Table of band gaps for crystals that contain oxygen

I calculated the band gaps of 19 crystals that contain oxygen with WC, using GPAW 26.7.0, and collected the results in the table below. All structures come from an earlier relaxation with PBEsol, and I used them as they were. Note on the mean atomic mass: it is derived from the formula, not from the calculations.

| crystal | structure | mean atomic mass (u) | band gap (eV) |
|---|---|---|---|
| Mg3FeSi2O8 | Pmc2_1 | 22.35 | 0.272 |
| NaVO3 | C2/c | 24.39 | 3.179 |
| TiO2 | P2_1/c | 26.62 | 2.221 |
| TiO2 | Pbca | 26.62 | 2.215 |
| Ti2MnFeO6 | R3 | 30.25 | 0.000 |
| MgZnO2 | Pmc2_1 | 30.42 | 2.036 |
| Si2GeSnO8 | Imm2 | 31.29 | 2.347 |
| V2SbAsO8 | P1 | 35.55 | 1.234 |
| GaCuO2 | P6_3/mmc | 41.32 | 0.935 |
| NbSbO4 | Cmmm | 46.44 | 0.339 |
| Sr2ZrSnO6 | P4/mmm | 48.12 | 3.637 |
| Sr2TiReO6 | Fm-3m | 50.53 | 0.000 |
| SrSnO3 | Imma | 50.87 | 1.872 |
| MgHf2O5 | Cmcm | 57.66 | 4.876 |
| WO3 | P4/nmm | 57.96 | 0.540 |
| Sn2OF2 | P4_2/nmc | 58.28 | 1.949 |
| SrTaNO2 | I4/mcm | 62.91 | 0.798 |
| TiSnPb2O6 | I4/m | 67.70 | 2.242 |
| WO2 | rutile | 71.95 | 0.000 |

Ti2MnFeO6 and MgZnO2 show how far apart the band gap can be at nearly equal mean atomic mass: 30.25 u and 30.42 u for the mean atomic mass, 0.000 eV and 2.036 eV for the band gap. In this table I see no clear relation between the mean atomic mass and the band gap.

Calculations of this kind do not show whether all of these crystals can be made, and some of them exist only on paper.